### Computed maximum shift of a host atom and outward shift of the neighbours of aluminium vacancies

I ran PET-OMat-S+D3(BJ) calculations in UPET for 12 aluminium vacancies, and the table gives their maximum shift of a host atom and outward shift of the neighbours.

```
crystal    crystal structure                                      defect  max. shift of a host atom (Å)  mean outward shift of neighbours (Å)
LiAlO2              P4_12_12                Al vacancy, cell of 31 atoms                          0.294                                 0.154
Al4GeO8                 C2/m  Al vacancy (4-fold site), cell of 25 atoms                          0.241                                 0.132
Al3GaO6                   R3  Al vacancy (site 3 of 3), cell of 69 atoms                          0.180                                 0.146
AlGa3Sb4                Pmm2                Al vacancy, cell of 31 atoms                          0.402                                −0.395
GaAl3N4                P-43m                Al vacancy, cell of 31 atoms                          0.186                                 0.186
AlGaO3                   R32                Al vacancy, cell of 39 atoms                          0.196                                 0.173
Al2Se5                  C2/m                Al vacancy, cell of 41 atoms                          0.643                                −0.167
Al2GaP3                   Cm  Al vacancy (site 4 of 4), cell of 23 atoms                          0.836                                 0.227
Ga3AlN4                   Cm  Al vacancy (site 1 of 2), cell of 31 atoms                          0.268                                 0.234
ZnAl6SiN8                 Pm  Al vacancy (site 1 of 4), cell of 31 atoms                          0.211                                 0.175
Al2InP3                 P3m1  Al vacancy (site 2 of 2), cell of 23 atoms                          0.261                                −0.097
Al2O3                   R-3c                Al vacancy, cell of 39 atoms                          0.177                                 0.144
```

The outward shift of the neighbours is largest for the Al vacancy in Ga3AlN4 (0.234 Å) and smallest for the Al vacancy in AlGa3Sb4 (−0.395 Å). There is no clear trend linking the outward shift of the neighbours to the maximum shift of a host atom in these results.